This exercise uses calculated data for 6 crystals of space group I4/m. The table gives maximum atomic spin moment and density of states near the Fermi level, obtained with LDA in VASP. All crystal structures had been optimized with PBEsol before the calculations.

| crystal | max. spin moment of an atom (μB) | DOS within 0.2 eV of the Fermi level (states/eV per atom) |
|---|---|---|
| BaFe2Se4 | 0.00 | 0.8 |
| Ca2FePbO6 | 1.84 | 0.6 |
| La2AlRuO6 | 0.69 | 0.5 |
| Sr2FePbO6 | 2.39 | 0.4 |
| Sr2CdMoS6 | 0.00 | 0.7 |
| Sr2ZrRuO6 | 1.38 | 0.3 |

Compare any two crystals in the table. In most cases, the one with the higher density of states near the Fermi level has the smaller maximum atomic spin moment. Ca2FePbO6 and La2AlRuO6 run against this tendency. Although Ca2FePbO6 has the higher density of states near the Fermi level (0.6 states/eV per atom, compared with 0.5 states/eV per atom for La2AlRuO6), its maximum atomic spin moment of 1.84 μB is larger than the 0.69 μB of La2AlRuO6.